## Computed volume per atom and lattice parameter c for crystals of space group Pm that contain germanium

This memo covers 7 crystals of space group Pm that contain germanium. Their volume per atom and lattice parameter c come from LAK calculations run in VASP 6.6.1 and are given in the table that follows. The mean atomic mass follows from the formula, so it does not depend on the method used.

```
crystal      volume per atom (Å³)  c (Å)  mean atomic mass (u)
CoPt3Si3Ge                 14.766  6.030                 100.1
TiPtSiGe                   16.359  6.409                  85.9
TiTaSiGe                   15.899  6.606                  82.4
HfNb3Si3Ge                 16.421  6.753                  76.8
Zr2Ni2Si3Ge                15.796  6.915                  57.1
K2GeSnCl6                  29.803  7.821                  48.2
Si7Ge                      20.782  6.706                  33.7
```

The table shows an inverse tendency between lattice parameter c and mean atomic mass. A larger lattice parameter c mostly comes with a lower mean atomic mass. When Zr2Ni2Si3Ge and Si7Ge are compared, the tendency is reversed: Zr2Ni2Si3Ge has the larger lattice parameter c, 6.915 Å against 6.706 Å, yet its mean atomic mass is higher, 57.1 u against 33.7 u. HfNb3Si3Ge and Si7Ge have nearly the same lattice parameter c (6.753 Å and 6.706 Å), but clearly different mean atomic mass: 76.8 u against 33.7 u.